### Calculated change in volume per atom, distance to the site's neighbours and substitution energy for germanium-doped crystals

This entry collects the change in volume per atom, distance to the site's neighbours and substitution energy of 11 germanium-doped crystals. All values come from MACE-MPA-0+D3(BJ) calculations run in MACE.

| crystal | crystal structure | defect | change in volume (%) | mean distance to neighbours (Å) | substitution energy (eV) |
|---|---|---|---|---|---|
| AlGa5AsP5 | Pm | Ge-doped, cell of 24 atoms | -0.3 | 2.3862 | 1.096 |
| SrSi2 | P4_132 | Ge-doped, cell of 24 atoms | 0.8 | 2.4426 | -0.007 |
| GaInSeS | P3m1 | Ge-doped, cell of 32 atoms | -0.3 | 2.4204 | 1.128 |
| Sn2SeS3 | P3m1 | Ge-doped, cell of 24 atoms | -1.0 | 2.5293 | 0.781 |
| Al2Ga3As5 | R3m | Ge-doped, cell of 30 atoms | -0.3 | 2.4664 | 0.956 |
| MgZnAl4O8 | F-43m | Ge-doped, cell of 28 atoms | 0.8 | 1.9479 | 4.738 |
| SbPO4 | P2_1/m | Ge-doped, cell of 24 atoms | 0.4 | 1.7623 | 3.342 |
| B3AsP2 | Pmm2 | Ge-doped, cell of 24 atoms | 5.0 | 2.2529 | 2.041 |
| GaP | R-3m | Ge-doped, cell of 52 atoms | -0.3 | 2.3928 | 0.552 |
| ScTaSi2O8 | I-4m2 | Ge-doped, cell of 36 atoms | 1.5 | 1.7384 | 3.738 |
| PbTiO3 | P4mm | Ge-doped, cell of 40 atoms | 0.8 | 2.5985 | 0.520 |

Sorting the table by distance to the site's neighbours shows the substitution energy changing in the opposite direction in most cases, if not in all. Among the crystals that break the pattern are Ge-doped Sn2SeS3 and Ge-doped SrSi2, where a larger distance to the site's neighbours for Ge-doped Sn2SeS3 (2.5293 Å against 2.4426 Å) goes with a higher substitution energy (0.781 eV against -0.007 eV). At 4.738 eV, the substitution energy of Ge-doped MgZnAl4O8 is the highest listed, whereas that of Ge-doped SrSi2, at -0.007 eV, is the lowest. The 4 crystals that contain oxygen have a mean substitution energy of 3.085 eV, while the remaining ones average 0.935 eV. All defects are treated as neutral, with energies given for atoms exchanged with the pure elements.